Calculated band gaps of crystals of space group Pmm2

For 9 crystals of space group Pmm2 we have calculated the band gaps with LDA, using GPAW with local orbitals, and the results are collected in the following table. A word on the structures: they were relaxed with PBEsol before the calculations reported here. One column stands apart: the mean atomic mass is fixed by the formula and is not a result of the calculations.

| crystal | mean atomic mass (u) | band gap (eV) |
|---|---|---|
| Al2InBSb4 | 83.3 | 0.00 |
| Ga2CuSn | 80.4 | 0.00 |
| Al2InBSb2P2 | 60.6 | 0.00 |
| BeCd2HgSe4 | 93.8 | 0.29 |
| Al2InBP4 | 37.9 | 0.50 |
| BeCd2PbSe4 | 94.6 | 0.65 |
| Al2InBSbP3 | 49.3 | 0.66 |
| ZnBeCd2Se4 | 76.9 | 0.98 |
| MgBeCd2Se4 | 71.8 | 1.25 |

If one sorts the table by mean atomic mass, the band gap shows no clear pattern along the list. Among the 4 crystals that contain selenium, the mean band gap is 0.79 eV. The remaining crystals have a mean of 0.23 eV.

These calculations do not tell us whether every crystal listed can be made. Some of them have so far existed only on paper.